Table of formation energy, elastic constant C12 and elastic constant C11 for crystals that contain arsenic

Below are formation energy, elastic constant C12 and elastic constant C11 of 6 crystals that contain arsenic. All values were calculated in VASP 6.6.1 with PBE.

```
crystal     structure  formation energy (eV/atom)  C12 (GPa)  C11 (GPa)
AlBAs2           P3m1                      0.0009       40.0     158.41
AsS         rock salt                      0.2397       53.8     117.55
Al2GaSbAs2      I-4m2                     -0.3029       20.8     111.02
GaIn2Sb2As       P3m1                     -0.1532       27.5      76.21
Li3As           Fm-3m                     -0.7024       29.9      57.76
In4Sb3As        P-43m                     -0.1398       30.2      57.03
```

- A higher elastic constant C12 tends to go with a higher formation energy, with some exceptions.
- Compared with Al2GaSbAs2, Li3As has the higher elastic constant C12 (29.9 GPa against 20.8 GPa), yet its formation energy of -0.7024 eV/atom is lower than the -0.3029 eV/atom of Al2GaSbAs2.
- Of all entries, AsS has the highest formation energy and Li3As the lowest formation energy, at 0.2397 eV/atom and -0.7024 eV/atom.
- Li3As and In4Sb3As have nearly the same elastic constant C12 (29.9 GPa and 30.2 GPa) but a clearly different formation energy (-0.7024 eV/atom and -0.1398 eV/atom).